We calculated the minimum direct gaps of 9 crystals that contain yttrium with WC, using SIESTA. The results are given in the table. Before these calculations, the structures were relaxed with PBEsol. Mean atomic masses are taken from the formulas, not from the calculations.

```
crystal,structure,minimum direct gap (eV),mean atomic mass (u)
CsKY2Cd2N4,I-42m,1.16,63
YInN2,I4_1/amd,1.40,58
YScInN3,Imm2,1.45,48
LaYGa2O6,P3m1,1.42,46
Y2GaInO6,P-6m2,2.58,46
YSc2InN4,R-3m,1.52,44
YAl2InN4,P2/m,1.50,39
YSc2InO6,R32,2.19,39
YAl2InO6,R32,2.30,35
```

Crystals with a larger minimum direct gap mostly have a lower mean atomic mass. For Y2GaInO6 and YAl2InN4 the order is not as expected. Y2GaInO6 has a larger minimum direct gap (2.58 eV against 1.50 eV) and a higher mean atomic mass (46 u against 39 u). YInN2 and LaYGa2O6 have nearly the same minimum direct gap, 1.40 eV and 1.42 eV. Their mean atomic masses differ clearly, 58 u against 46 u. The 4 crystals that contain oxygen have a mean minimum direct gap of 2.12 eV. The others have a mean of 1.41 eV. Of all entries, Y2GaInO6 has the largest minimum direct gap (2.58 eV). CsKY2Cd2N4 has the smallest (1.16 eV).